The table below lists the band gaps of 17 crystals of three elements, which I calculated with G0W0@PBE in VASP. All structures used here had already been relaxed with PBEsol. The column with the mean atomic mass comes from the formula alone.

\begin{tabular}{lrr}
\hline
crystal & mean atomic mass (u) & band gap (eV) \\
\hline
CsAu3Se2 (P-3m1) & 147 & 2.04 \\
TaFeSb (half-Heusler) & 120 & 0.58 \\
Cs4Br3Cl (Im-3m) & 101 & 7.07 \\
CoSbS (P2\_13) & 71 & 0.88 \\
Al4Sb3As (P3m1) & 69 & 0.98 \\
Al3InAs4 (Amm2) & 62 & 1.75 \\
Ga3AsP2 (I-4m2) & 58 & 1.97 \\
K3IO (Pm-3m) & 52 & 2.28 \\
TaVO5 (Cm) & 45 & 3.30 \\
GaAlP2 (Pmc2\_1) & 40 & 2.13 \\
HfSi3O8 (P2/m) & 33 & 3.93 \\
SiGeO4 (C2) & 27 & 7.39 \\
LiGaO2 (R-3m) & 27 & 6.15 \\
CaMgO2 (R-3m) & 24 & 6.41 \\
ScAl3N4 (P-43m) & 23 & 4.41 \\
LiAlO2 (P4/mmm) & 16 & 6.62 \\
AlBN2 (Pmn2\_1) & 16 & 5.62 \\
\hline
\end{tabular}

Band gap and mean atomic mass broadly move in opposite directions. Most crystals with a larger band gap have a lower mean atomic mass. One exception is Cs4Br3Cl: its band gap is larger than that of GaAlP2 (7.07 eV against 2.13 eV), yet its mean atomic mass is higher (101 u against 40 u). Crystals that contain antimony (3 of them) average 0.81 eV in band gap, while the remaining ones average 4.36 eV.